**Formation energy, band gap and minimum optical phonon frequency for a set of crystals of space group P4/mmm that contain hydrogen**

This table holds calculated values of the formation energy, band gap and minimum optical phonon frequency for 8 crystals of space group P4/mmm that contain hydrogen, obtained with PBEsol in VASP.

```json
[
  {"crystal": "MgInHC", "formation energy (eV/atom)": 0.5155, "band gap (eV)": 0.000, "min. optical phonon at Γ (cm⁻¹)": 42.44},
  {"crystal": "MgAlHC", "formation energy (eV/atom)": 0.0977, "band gap (eV)": 0.000, "min. optical phonon at Γ (cm⁻¹)": 193.11},
  {"crystal": "LiZnH2", "formation energy (eV/atom)": -0.0368, "band gap (eV)": 0.000, "min. optical phonon at Γ (cm⁻¹)": 152.04},
  {"crystal": "LiMgH2", "formation energy (eV/atom)": -0.0375, "band gap (eV)": 0.000, "min. optical phonon at Γ (cm⁻¹)": -399.28},
  {"crystal": "SrLi2CdH6", "formation energy (eV/atom)": -0.1237, "band gap (eV)": 0.000, "min. optical phonon at Γ (cm⁻¹)": -233.09},
  {"crystal": "InH2F", "formation energy (eV/atom)": -0.6211, "band gap (eV)": 0.000, "min. optical phonon at Γ (cm⁻¹)": 68.38},
  {"crystal": "GaH2F", "formation energy (eV/atom)": -0.6970, "band gap (eV)": 0.000, "min. optical phonon at Γ (cm⁻¹)": 97.31},
  {"crystal": "YHF2", "formation energy (eV/atom)": -2.8163, "band gap (eV)": 3.896, "min. optical phonon at Γ (cm⁻¹)": 71.73}
]
```

The minimum optical phonon frequency is highest for MgAlHC, at 193.11 cm⁻¹, and lowest for LiMgH2, at -399.28 cm⁻¹. In this table, the band gap does not follow the minimum optical phonon frequency in any clear way. Splitting the table, we find a mean minimum optical phonon frequency of -160.11 cm⁻¹ for the 3 crystals that contain lithium and of 94.59 cm⁻¹ for the rest.

Whenever the table shows a negative phonon frequency, the value corresponds to an imaginary frequency and signals that this form of the structure is not stable.